## Calculated minimum direct gap and electron affinity of films with (11-20) faces

The following table contains 20 films with (11-20) faces. For each, the minimum direct gap and electron affinity were computed with PBEsol+D3 in SIESTA. All calculations were performed on structures that had been relaxed beforehand with PBEsol.

```
crystal             crystal structure                     film  minimum direct gap (eV)  electron affinity (eV)
LaGaO3(11-20)                    R-3c                    8.3 Å                    2.746                   3.468
AlGa2As2P(11-20)                 P3m1                    7.9 Å                    1.424                   4.111
AlInO3(11-20)                     R3c                    7.7 Å                    1.792                   4.826
K2SeBr2O5(11-20)                    –  12 Å, Se at the surface                    2.355                   3.367
Be3Si3SbP5(11-20)                   –  11 Å, Sb at the surface                    0.801                   4.641
Al2O3(11-20)                     R-3c                    7.2 Å                    3.161                   3.844
Al4GaP5(11-20)                    R3m                    3.9 Å                    2.207                   3.665
Mg3ZnS4(11-20)                   R-3m                    5.5 Å                    0.384                   4.001
La2SO2(11-20)                   P-3m1                    6.0 Å                    2.452                   1.457
Mg3P2(11-20)                    P-3m1                    6.2 Å                    0.677                   3.844
Be3Si3AsP5(11-20)                   –  11 Å, As at the surface                    0.909                   4.958
Al3Ga2Sb4As(11-20)                R3m                    4.3 Å                    1.479                   3.598
MgZnTe2(11-20)                    R3m                    6.6 Å                    2.192                   3.341
Zn2CdSe2S(11-20)                 P3m1                    8.1 Å                    2.079                   3.716
GaSb(11-20)                  wurtzite                    8.6 Å                    1.370                   3.718
GaBiO3(11-20)                     R3c                    5.5 Å                    2.507                   2.617
Ga5As3P2(11-20)                   R3m                    7.9 Å                    1.569                   3.991
GaAlN2(11-20)                    P3m1                    6.3 Å                    2.320                   3.541
CsLuS2(11-20)                P6_3/mmc                    3.9 Å                    2.924                   1.920
AlIn3P4(11-20)                   P3m1                    6.1 Å                    1.212                   4.239
```

- The minimum direct gap ranges from 0.384 eV for Mg3ZnS4(11-20) to 3.161 eV for Al2O3(11-20).
- Across the table, the electron affinity tends to decrease as the minimum direct gap increases, though not in every case.
- One departure from the trend concerns Al2O3(11-20) and MgZnTe2(11-20). With a minimum direct gap of 3.161 eV, Al2O3(11-20) lies above MgZnTe2(11-20) at 2.192 eV, but its electron affinity, 3.844 eV, is larger than that of MgZnTe2(11-20), 3.341 eV.
- The 6 crystals that contain oxygen have a mean minimum direct gap of 2.502 eV, compared with 1.539 eV for the remaining ones.